# A table of films that contain chlorine with their band gap, surface energy and electron affinity

Below are 9 films that contain chlorine. Their band gap, surface energy and electron affinity come from PBEsol calculations carried out in Quantum ESPRESSO 7.5.

| crystal | crystal structure | film | band gap (eV) | surface energy (J/m²) | electron affinity (eV) |
|---|---|---|---|---|---|
| RbK5Cl6(010) | C2/m | 6.7 Å | 4.134 | 0.290 | 1.55 |
| RbGeCl3(100) | P2_1/m | 10.9 Å | 3.716 | 0.116 | 2.18 |
| CaCl2(111) | fluorite | 11.5 Å | 5.018 | 0.194 | 2.28 |
| SrCl2(010) | Pnnm | 6.6 Å | 5.146 | 0.264 | 2.39 |
| SrCaPCl(110) | P4/mmm | 6.1 Å | 1.028 | 0.336 | 2.58 |
| Ba2TlPCl2(11-20) | P-6m2 | 6.6 Å | 0.172 | 0.434 | 2.59 |
| Rb2CdCl4(100) | I4/mmm | 13.0 Å | 3.093 | 0.164 | 3.11 |
| Cs2SnCl6(110) | Fm-3m | 3.7 Å | 3.127 | 0.116 | 3.88 |
| AgCl(110) | rock salt | 21.2 Å | 0.772 | 0.381 | 4.68 |

Crystals with a larger band gap mostly have a smaller electron affinity. For SrCl2(010) and RbK5Cl6(010), the band gap is 5.146 eV and 4.134 eV, and the electron affinity is 2.39 eV and 1.55 eV. Here the crystal with the larger band gap has the larger electron affinity, against the tendency. The electron affinity ranges from 1.55 eV for RbK5Cl6(010) to 4.68 eV for AgCl(110).